This page gives calculated density and mean nearest-neighbour distance for 10 crystals that contain germanium. The calculations were done in UPET at the PET-OMAD-S level. The mean atomic mass column is taken from the formula rather than from the calculations.

```
crystal       structure  density (g/cm³)  mean atomic mass (u)  mean nearest-neighbour distance (Å)
TiSiGeO6             P2              2.7                    27                                1.682
ZrTi2GeO8          Cmmm              5.0                    32                                1.938
Si4Ge3C            Amm2              3.9                    43                                2.157
HfGe2N4             R3m              8.1                    54                                1.978
SiGe2              Cmcm              4.4                    58                                2.385
Ge2Sn5C3            R3m              6.3                    77                                2.350
Tl2Ge2Br3Cl3      P-4m2              5.1                    90                                2.819
GeSnPbC           P-4m2              7.5                   103                                2.407
GeSn3                Cc              6.2                   107                                2.665
TaGe2Sn            P3m1              7.0                   111                                2.543
```

There is a rough trend that the mean atomic mass is higher where the mean nearest-neighbour distance is larger. The trend breaks for Tl2Ge2Br3Cl3 and TaGe2Sn. Tl2Ge2Br3Cl3 has a mean nearest-neighbour distance of 2.819 Å and TaGe2Sn one of 2.543 Å, yet the mean atomic mass is 90 u for Tl2Ge2Br3Cl3 and 111 u for TaGe2Sn, so lower for Tl2Ge2Br3Cl3.